Table of Debye temperature and volume per atom for crystals of space group Cm

The data set covers 11 crystals of space group Cm. Their Debye temperature and volume per atom are computed values, from PET-OMat-S+D3(BJ) calculations run in UPET 0.3.1.

```
crystal      elastic Debye temperature (K)  volume per atom (Å³)
AlGa2As3                               339                  22.9
AlGa2AsP2                              405                  21.0
Cd3HgTe3Se                             146                  33.3
Cd2Hg2Te3Se                            136                  33.5
Ti3VO8                                 577                  12.0
AlGaInAs3                              293                  24.6
In4BSb3As2                             228                  28.4
Al5As4P                                401                  22.2
In5As4P                                242                  28.0
Ga5InP6                                387                  21.0
Si7SnC8                                957                  10.9
```

The values of volume per atom span from 10.9 Å³ (Si7SnC8) up to 33.5 Å³ (Cd2Hg2Te3Se). Crystals with a higher Debye temperature generally have a smaller volume per atom, although the pattern is not without exceptions. The trend does not hold for Al5As4P and Ga5InP6. Although Al5As4P has the higher Debye temperature of the two (401 K versus 387 K), its volume per atom of 22.2 Å³ is larger than that of Ga5InP6 (21.0 Å³).

Whether each of these crystals can be made is not shown by the calculations, and some of them exist only on paper.